Minimum direct gaps computed for crystals that contain sulfur

We calculate the minimum direct gaps of 6 crystals that contain sulfur with PBE+SOC in SIESTA 5.4.2, and the following table reports the results. A relaxation with PBE precedes these calculations and fixes the crystal structures. The mean atomic mass does not come from the calculations. It follows directly from the formula.

| crystal | minimum direct gap (eV) | mean atomic mass (u) |
|---|---|---|
| Ga4Te2SeS (Pm) | 1.1 | 80.6 |
| Zn2Cd3S5 (R3m) | 1.3 | 62.8 |
| Mg2Cd3S5 (R3m) | 1.7 | 54.6 |
| In4Te2SeS (Pm) | 1.0 | 103.2 |
| Al4Te2SeS (Pm) | 1.5 | 59.3 |
| HgSO4 (F-43m) | 2.0 | 49.4 |

HgSO4 shows the largest minimum direct gap in the table (2.0 eV), while In4Te2SeS shows the smallest (1.0 eV). Each step up in the mean atomic mass is a step down in the minimum direct gap, so the two orders are mirror images. A mean minimum direct gap of 1.2 eV characterizes the 3 crystals that contain selenium, compared with 1.7 eV for the others. The series Al4Te2SeS 1.5 eV, Ga4Te2SeS 1.1 eV, In4Te2SeS 1.0 eV changes only one element, moving down its group, and the minimum direct gap drops at each step.